The table lists the shear modulus, elastic constant C11, Poisson's ratio and band gap of 6 crystals that contain fluorine. All values were calculated with PBE+U in SIESTA 5.4.2.

| crystal | structure | shear modulus (GPa) | C11 (GPa) | Poisson's ratio | band gap (eV) |
|---|---|---|---|---|---|
| CsCaF3 | cubic perovskite | 27 | 104 | 0.2796 | 6.998 |
| CsCdF3 | cubic perovskite | 29 | 117 | 0.3046 | 3.349 |
| ZrZnF6 | Fm-3m | 31 | 201 | 0.3455 | 6.495 |
| CsMnF3 | cubic perovskite | 34 | 115 | 0.2871 | 3.576 |
| CsMgF3 | cubic perovskite | 39 | 106 | 0.2530 | 6.688 |
| HfNF | half-Heusler | 94 | 474 | 0.3271 | 3.846 |

Of all entries, the Poisson's ratio of ZrZnF6 is highest (0.3455). That of CsMgF3 is lowest (0.2530). When the crystals are compared, a higher elastic constant C11 is usually matched by a higher Poisson's ratio. One exception is CsMgF3 compared with CsCaF3: CsMgF3 has the higher elastic constant C11 of the two (106 GPa against 104 GPa), yet its Poisson's ratio is lower (0.2530 against 0.2796).